For 11 iron-doped crystals that contain selenium we calculated distance to the site's neighbours and maximum atomic spin moment with rev-vdW-DF2, using VASP, and collected the results in the table.

| crystal | crystal structure | defect | mean distance to neighbours (Å) | max. spin moment of an atom (μB) |
|---|---|---|---|---|
| Pt3TeSe2S3 | Cm | Fe-doped, cell of 27 atoms | 2.40 | 0.64 |
| Pt2Se3S | P3m1 | Fe-doped, cell of 24 atoms | 2.37 | 0.99 |
| W2Mo2Se7S | P3m1 | Fe-doped, cell of 36 atoms | 2.45 | 1.32 |
| W3MoSe8 | P-6m2 | Fe-doped, cell of 36 atoms | 2.45 | 1.39 |
| Mo2SeS3 | Imm2 | Fe-doped, cell of 24 atoms | 2.41 | 1.71 |
| MoSeS | P-6m2 | Fe-doped, cell of 24 atoms | 2.45 | 1.77 |
| Mo2Te3Se | P3m1 | Fe-doped, −2.25% biaxial strain in the (0001) plane, cell of 24 atoms | 2.64 | 1.81 |
| Mo2TeSe3 | P3m1 | Fe-doped, cell of 24 atoms | 2.55 | 1.83 |
| WMo3Te6Se2 | Pmm2 | Fe-doped, cell of 24 atoms | 2.65 | 1.84 |
| WMoTeSe3 | P3m1 | Fe-doped, cell of 24 atoms | 2.56 | 1.86 |
| WMoTe2Se2 | P-6m2 | Fe-doped, cell of 24 atoms | 2.50 | 2.02 |

The maximum atomic spin moment and the distance to the site's neighbours tend to rise together: a larger maximum atomic spin moment usually comes with a larger distance to the site's neighbours. Fe-doped WMoTe2Se2 and Fe-doped Mo2Te3Se go against this. The maximum atomic spin moment is 2.02 μB for Fe-doped WMoTe2Se2 and 1.81 μB for Fe-doped Mo2Te3Se, while the distance to the site's neighbours is 2.50 Å for Fe-doped WMoTe2Se2 and 2.64 Å for Fe-doped Mo2Te3Se, so Fe-doped WMoTe2Se2 has the smaller distance to the site's neighbours despite its larger maximum atomic spin moment. Averaged over the 5 crystals that contain sulfur, the distance to the site's neighbours is 2.42 Å, against 2.56 Å for the rest. The distance to the site's neighbours ranges from 2.37 Å for Fe-doped Pt2Se3S up to 2.65 Å for Fe-doped WMo3Te6Se2.